Here we look at 6 point defects in crystals that contain lithium. For each one, the table gives the density of states near the Fermi level and change in volume per atom as calculated with PW91 using SIESTA.

```
crystal     crystal structure                      defect  DOS within 0.4 eV of the Fermi level (states/eV per atom)  change in volume (%)
Li7Pb2                   Cmmm  Sb-doped, cell of 36 atoms                                                       0.22                −1.109
BaNaLi4Si2               Pmm2                      25% Ga                                                       0.28                −2.736
Li3Ag5                   P3m1                      20% Zn                                                       0.32                −2.336
Li2AlAg                 F-43m  Zn-doped, cell of 32 atoms                                                       0.34                −0.458
Li                        bcc  Hf-doped, cell of 54 atoms                                                       0.53                −0.837
LiCo2S2O2                  Cm                       25% P                                                       0.58                 8.052
```

One trend stands out: when the density of states near the Fermi level is higher, the change in volume per atom is in most cases larger too. Exceptions do occur, such as BaNaLi4Si2 with 25% Ga compared with Sb-doped Li7Pb2. With 0.28 states/eV per atom against 0.22 states/eV per atom, BaNaLi4Si2 with 25% Ga has the higher density of states near the Fermi level, but its change in volume per atom (−2.736 %) is smaller than that of Sb-doped Li7Pb2 (−1.109 %). Among these crystals, LiCo2S2O2 with 25% P has the largest change in volume per atom (8.052 %). The smallest value, −2.736 %, is found for BaNaLi4Si2 with 25% Ga.